This table covers 17 crystals that contain carbon and gives maximum atomic spin moment, volume per atom and density of states near the Fermi level for each. The values come from PBEsol calculations run in VASP.

```
crystal      structure  max. spin moment of an atom (μB)  volume per atom (Å³)  DOS within 0.2 eV of the Fermi level (states/eV per atom)
TiWCN             P3m1                              0.41                10.047                                                      0.451
Cr4AlSnC2        P-6m2                              0.50                11.616                                                      0.940
V6Zn2SeC        P4/mmm                              0.54                14.767                                                      1.230
ZnCr4SnC2        P-6m2                              0.59                11.577                                                      0.942
VFeC              P3m1                              0.75                 9.808                                                      1.031
Fe3Co3Pb2C2      P-4m2                              0.77                11.338                                                      0.901
CrMoCN            P3m1                              0.92                 9.046                                                      0.485
Mn6SiSnC2       P4/mmm                              0.99                10.762                                                      0.694
FeCuBC            Amm2                              1.00                 8.058                                                      0.581
Mg2Co3Pt3C2      P-4m2                              1.10                12.463                                                      0.787
NbCr4C5           R-3m                              1.41                 8.871                                                      0.743
Cd2Fe3Co3C2       P4mm                              1.57                10.989                                                      0.848
MnMoCN           P-6m2                              1.73                 9.133                                                      0.738
TaMnC            I-4m2                              2.16                11.919                                                      0.634
Mn6ZnAlC2       P4/mmm                              2.30                10.778                                                      0.814
Fe4C             Pm-3m                              3.02                10.281                                                      1.016
TbNi2B2C        I4/mmm                              5.79                10.507                                                      1.399
```

At the top for maximum atomic spin moment stands TbNi2B2C, with 5.79 μB. At the bottom stands TiWCN, with 0.41 μB. In this table the maximum atomic spin moment neither rises nor falls with the volume per atom in any clear way.